The table below lists the effective hole mass, formation energy and volume per atom of 12 crystals of space group Pmm2, all calculated with PBE in VASP.

```
crystal       hole mass (mₑ)  formation energy (eV/atom)  volume per atom (Å³)
Hf3TiO8                  1.7                     -3.3477                11.035
SiGe3Sn4O16              1.5                     -1.6842                10.995
CsInSO                   1.2                     -1.0450                28.070
Y2InTlSe2O2              1.2                     -1.6376                29.128
CsLaTeSe                 1.0                     -1.3938                53.886
Sc2AlGaIn2N6             0.5                     -0.6288                11.316
YSc2AlGa2N6              0.5                     -0.9941                11.173
Hf2PdPtSiGe              0.4                     -0.8584                19.066
Sc6AlGaN8                0.4                     -1.5255                10.998
YSc3Al2N6                0.4                     -1.4851                11.192
Al3B3AsP5                0.3                     -0.2206                16.406
ZnCdTeSe                 0.1                     -0.5332                29.587
```

Of the crystals in the table, Hf3TiO8 had the largest effective hole mass, at 1.7 mₑ, and ZnCdTeSe the smallest effective hole mass, at 0.1 mₑ. The formation energy and the effective hole mass mostly ran in opposite directions: crystals with a higher formation energy generally showed a smaller effective hole mass. Comparing CsInSO with Sc6AlGaN8 went against the tendency: the formation energy of CsInSO was higher (-1.0450 eV/atom against -1.5255 eV/atom), yet its effective hole mass was larger (1.2 mₑ against 0.4 mₑ). The 4 crystals that contain oxygen had a mean effective hole mass of 1.4 mₑ, against 0.5 mₑ for the remaining crystals.